## Table of maximum atomic orbital moment and maximum atomic spin moment for manganese-doped crystals

This table collects calculated maximum atomic orbital moment and maximum atomic spin moment for 7 manganese-doped crystals, obtained with PBEsol+SOC in VASP. A prior relaxation with r2SCAN provided the crystal structures for these calculations.

| crystal | crystal structure | defect | max. orbital moment of an atom (μB) | max. spin moment of an atom (μB) |
|---|---|---|---|---|
| GaN | zinc blende | Mn-doped, cell of 32 atoms | 0.08 | 3.48 |
| In2Pt | antifluorite | Mn-doped, cell of 24 atoms | 0.03 | 3.26 |
| Sc4C3 | I-43d | Mn-doped, cell of 28 atoms | 0.02 | 2.86 |
| NiSi2 | fluorite | Mn-doped, cell of 24 atoms | 0.02 | 3.30 |
| BaSi2 | Pnma | Mn-doped, cell of 24 atoms | 0.01 | 3.63 |
| Au5Sn | R32 | Mn-doped, cell of 24 atoms | 0.01 | 4.01 |
| MgGeO3 | R-3 | Mn-doped, cell of 40 atoms | 0.00 | 4.42 |

The maximum atomic spin moment ranges from 2.86 μB for Mn-doped Sc4C3 to 4.42 μB for Mn-doped MgGeO3. The maximum atomic orbital moment generally runs against the maximum atomic spin moment: a larger maximum atomic spin moment mostly comes with a smaller maximum atomic orbital moment. Mn-doped GaN has a larger maximum atomic spin moment than Mn-doped Sc4C3 (3.48 μB against 2.86 μB), yet its maximum atomic orbital moment is larger: 0.08 μB against 0.02 μB.